For 6 crystals of space group I-42d, the minimum direct gaps were calculated with PBEsol+SOC in GPAW 26.7.0, and the results are collected in the table. The calculations start from structures that had already been relaxed with r2SCAN. The mean atomic mass follows from the formula alone and does not come from the calculations.

| crystal | mean atomic mass (u) | minimum direct gap (eV) |
|---|---|---|
| LiAlS2 | 24.5 | 3.413 |
| BeGeN2 | 27.4 | 3.175 |
| NaAlS2 | 28.5 | 3.531 |
| MgGeN2 | 31.2 | 2.668 |
| AlAgS2 | 49.7 | 1.818 |
| AlAuS2 | 72.0 | 0.618 |

The largest minimum direct gap in the table belongs to NaAlS2 (3.531 eV), the smallest to AlAuS2 (0.618 eV). The minimum direct gap and the mean atomic mass broadly move in opposite directions: where the minimum direct gap is larger, the mean atomic mass is mostly lower. NaAlS2 and LiAlS2 go against this tendency. The minimum direct gap of NaAlS2 is larger (3.531 eV against 3.413 eV), while its mean atomic mass is higher: 28.5 u against 24.5 u.